### Crystals that contain zirconium and their volume per atom and shear modulus

We calculated the volume per atom and shear modulus of 9 crystals that contain zirconium with PET-OMat-S. The runs were done in UPET 0.3.1. The table shows the results.

| crystal | volume per atom (Å³) | shear modulus (GPa) |
|---|---|---|
| Zr2NiPtGe2 (P-4m2) | 18.5 | 69.14 |
| ZrPt (CsCl type) | 18.9 | 11.00 |
| ZrTiCu (P4/nmm) | 17.5 | 34.12 |
| Zr4Pt7Ge6 (Im-3m) | 17.3 | 24.09 |
| ZrHfN2 (Fdd2) | 11.9 | 141.60 |
| Zr3Co3SiGe2 (P-6) | 15.3 | 72.49 |
| Zr5HfN6 (P-6m2) | 12.1 | 138.37 |
| Zr3Hf3N8 (R-3m) | 13.5 | 72.60 |
| ZrS (NiAs type) | 17.7 | 105.46 |

The shear modulus is highest for ZrHfN2 (141.60 GPa) and lowest for ZrPt (11.00 GPa). Crystals with a larger volume per atom mostly have a lower shear modulus. The tendency does not hold for Zr2NiPtGe2 and Zr4Pt7Ge6. The volume per atom of Zr2NiPtGe2 is larger (18.5 Å³, against 17.3 Å³ for Zr4Pt7Ge6). Its shear modulus is higher (69.14 GPa, against 24.09 GPa). ZrTiCu and ZrS have nearly the same volume per atom, 17.5 Å³ and 17.7 Å³. Their shear modulus differs clearly: 34.12 GPa against 105.46 GPa.